### Band gaps across a set of crystals that contain bromine

For this exercise we calculated the band gaps of 16 crystals that contain bromine with HSE06, using VASP 6.6.1, and collected the results in the table. Keep in mind that the geometries come from a PBE+D3(BJ) relaxation carried out beforehand. No calculation is behind the mean atomic mass. The formula of each crystal determines it.

```
crystal,mean atomic mass (u),band gap (eV)
CdBr2 (P6_3mc),90.74,4.0
NbSe2Br2 (C2/m),82.13,1.6
MoTe4Br (P-1),114.38,1.2
AuBr (I4_1/amd),138.44,2.6
SbBr3 (C2/m),90.37,2.8
Au4BrCl3 (Imm2),121.77,2.4
Be2BiBr (P3m1),76.73,0.0
NaInBr4 (P3m1),76.24,0.5
LiCuBr2 (P-4m2),57.57,3.5
LiLaBr4 (R-3m),77.58,3.2
BiSbSe2Br2 (P2_1/m),108.08,1.8
Bi4S4BrCl3 (Pm),95.87,2.5
Ti2Br3Cl5 (P1),51.27,3.1
AlAuBr2Cl2 (Cm),75.78,2.5
Au4Br3Cl (Imm2),132.88,2.5
SnPbBr6 (R3),100.67,2.4
```

No crystal in the table exceeds CdBr2 in band gap (4.0 eV), and none falls below Be2BiBr (0.0 eV). Knowing the mean atomic mass of a crystal here tells us little about its band gap.